Calculated formation energy, density, effective hole mass and volume per atom for crystals of four elements

For 14 crystals of four elements, the formation energy, density, effective hole mass and volume per atom were calculated with PBE using VASP, and the table gives the results.

```
crystal	structure	formation energy (eV/atom)	density (g/cm³)	hole mass (mₑ)	volume per atom (Å³)
Y2TaNbO8	P-4m2	-3.17	5.4	2.87	14.965
SrCaPt3O8	R3m	-1.38	7.6	2.75	14.172
Zr2HfGeO8	I-4	-3.02	7.0	2.00	11.158
Rb2HfI2Cl4	I4/mmm	-1.79	3.7	1.54	37.051
Na6SbPS8	P-4	-0.82	2.5	1.20	23.028
Ca2TiPbO6	Amm2	-2.31	4.9	1.06	14.487
Lu2Y2N3F3	Pm	-2.54	7.1	0.91	14.597
CaTi2PbO6	Cmcm	-2.72	6.1	0.53	12.021
Ge4Bi3SbTe10	Pm	-0.11	6.3	0.39	33.735
YSc4GaN6	P2/m	-1.49	4.9	0.36	11.868
Al4GaSbP4	Cm	-0.46	3.1	0.35	22.471
Al10SbAsP8	Pm	-0.54	2.7	0.32	21.939
Na2ZrWCl6	P-3m1	-1.13	3.4	0.28	25.810
AlGa3As2P2	R3m	-0.41	4.2	0.16	22.242
```

- As the formation energy increases, the effective hole mass mostly decreases.
- SrCaPt3O8 and CaTi2PbO6 run against this tendency: SrCaPt3O8 has the higher formation energy (-1.38 eV/atom against -2.72 eV/atom), yet its effective hole mass is larger, 2.75 mₑ against 0.53 mₑ.
- Averaged over the 5 crystals that contain oxygen, the effective hole mass is 1.84 mₑ, against 0.61 mₑ for the rest.
- Of all entries, Y2TaNbO8 reaches the largest effective hole mass (2.87 mₑ) and AlGa3As2P2 the smallest (0.16 mₑ).

PBE typically overestimates volumes slightly. The densities are therefore slightly too low. Calculations of this kind do not show whether all of these crystals can be made. Some exist only on paper.